Band gap and ionisation energy of films with (001) faces

We look at the band gap and ionisation energy of 7 films with (001) faces. The numbers are calculated, not measured. The method is PBE+D3(BJ), and the program is SIESTA. The geometries come from an earlier relaxation with PBEsol.

```
crystal       crystal structure    film  band gap (eV)  ionisation energy (eV)
BaSeS3(001)              P2_1/m  13.6 Å          1.022                   4.632
MgSn2O5(001)               Cmcm  15.3 Å          0.955                   6.300
ZnSb2O6(001)           P4_2/mnm  14.0 Å          0.674                   6.899
ZnSnO3(001)                C2/m   5.9 Å          2.014                   7.351
Si3GeO8(001)               Immm   9.1 Å          2.139                   7.463
GeO2(001)              P4_12_12   5.4 Å          2.318                   7.879
SiO2(001)              P4_12_12   8.8 Å          3.760                   8.111
```

A higher ionisation energy usually means a larger band gap in this table. The link is a tendency, not an exact one. One exception is ZnSb2O6(001) against BaSeS3(001). ZnSb2O6(001) has the higher ionisation energy (6.899 eV against 4.632 eV). Yet its band gap is smaller: 0.674 eV against 1.022 eV. The range of the band gap runs from 0.674 eV for ZnSb2O6(001) to 3.760 eV for SiO2(001).